Quantum ESPRESSO was used with rSCAN to calculate the maximum atomic spin moment and density of states near the Fermi level of the 7 elemental crystals tabulated below. All structures were relaxed with PBEsol in an earlier step, and were not relaxed again for these calculations.

| crystal | max. spin moment of an atom (μB) | DOS within 0.2 eV of the Fermi level (states/eV per atom) |
|---|---|---|
| Ni (hcp) | 0.732 | 1.86 |
| Fe (bcc) | 2.796 | 0.63 |
| Mn (bcc) | 1.287 | 1.85 |
| Ni (fcc) | 0.755 | 1.39 |
| Ni (bcc) | 0.659 | 1.34 |
| Co (bcc) | 2.030 | 0.91 |
| Co (fcc) | 1.961 | 0.70 |

At 1.86 states/eV per atom, the density of states near the Fermi level of Ni (hcp) is the highest in the table, whereas that of Fe, at 0.63 states/eV per atom, is the lowest. There is a broad tendency for a higher density of states near the Fermi level to go with a smaller maximum atomic spin moment.

The trend does not hold for Mn and Ni (bcc). Although Mn has the higher density of states near the Fermi level of the two (1.85 states/eV per atom versus 1.34 states/eV per atom), its maximum atomic spin moment of 1.287 μB is larger than that of Ni (bcc) (0.659 μB). Averaged over the 3 entries that contain nickel, the density of states near the Fermi level is 1.53 states/eV per atom, compared with 1.02 states/eV per atom for the rest.